Calculated values of the maximum shift of a host atom and defect formation energy are presented for 12 tin vacancies. The calculations were carried out with UPET 0.3.1 at the PET-MAD-S 1.6 level.

| crystal | crystal structure | defect | max. shift of a host atom (Å) | defect formation energy (eV) |
|---|---|---|---|---|
| SnGeSiC | P3m1 | Sn vacancy, cell of 35 atoms | 0.3 | 3.86 |
| Sn2SeS3 | Ima2 | Sn vacancy (next to 4 S and 2 Se), cell of 23 atoms | 1.1 | 3.86 |
| SiGe2Sn | P-4m2 | Sn vacancy, cell of 31 atoms | 0.6 | 2.16 |
| Si3Ge4Sn | Amm2 | Sn vacancy, cell of 31 atoms | 0.6 | 2.28 |
| Ag3Au3Sn2 | P-6m2 | Sn vacancy (site 2 of 2), cell of 23 atoms | 0.4 | 0.70 |
| Si4SnC | Imm2 | Sn vacancy, cell of 29 atoms | 0.6 | 0.71 |
| Al3Sn | I4/mmm | Sn vacancy, cell of 31 atoms | 0.8 | 0.76 |
| Si3Ge2Sn3C4 | Cm | Sn vacancy (next to 4 C), cell of 35 atoms | 0.4 | 2.49 |
| SiGe6Sn3 | R3m | Sn vacancy (site 3 of 3), cell of 29 atoms | 0.5 | 2.43 |
| Cu2ZnSnS4 | I-4 | Sn vacancy, cell of 31 atoms | 0.1 | 3.51 |
| NbSnS2 | P6_3/mmc | Sn vacancy, cell of 31 atoms | 0.3 | 0.76 |
| SiGe6Sn | P3m1 | Sn vacancy, cell of 31 atoms | 0.5 | 2.29 |

For the crystals listed, knowledge of the defect formation energy gives little indication of the maximum shift of a host atom. Only neutral defects are considered, and their energies correspond to atoms being exchanged with the pure elements.